For 7 crystals of the CsCl type, the Fermi velocity, volume per atom and density of states near the Fermi level were calculated with optB88-vdW using SIESTA 5.4.2, and the results are collected in the following table. Unlike the other columns, the mean atomic mass is not calculated but is fixed by the chemical formula.

```
crystal  mean Fermi velocity (×10⁵ m/s)  volume per atom (Å³)  mean atomic mass (u)  DOS within 0.2 eV of the Fermi level (states/eV per atom)
MnSi                              3.809                  11.2                  41.5                                                      1.022
MgAg                             13.057                  18.3                  66.1                                                      0.288
MnZn                              2.979                  13.1                  60.2                                                      0.586
ZnAg                             14.773                  15.9                  86.6                                                      0.246
LuZn                              3.899                  20.5                 120.2                                                      0.891
LuHg                              5.004                  23.1                 187.8                                                      0.697
ZrZn                              3.257                  18.3                  78.3                                                      0.315
```

The volume per atom and the mean atomic mass tend to rise together: most crystals with a larger volume per atom also have a higher mean atomic mass. A case that does not fit is that of MgAg and ZnAg. The volume per atom is 18.3 Å³ for MgAg and 15.9 Å³ for ZnAg, and the mean atomic mass is 66.1 u and 86.6 u, so the crystal with the larger volume per atom here has the lower mean atomic mass.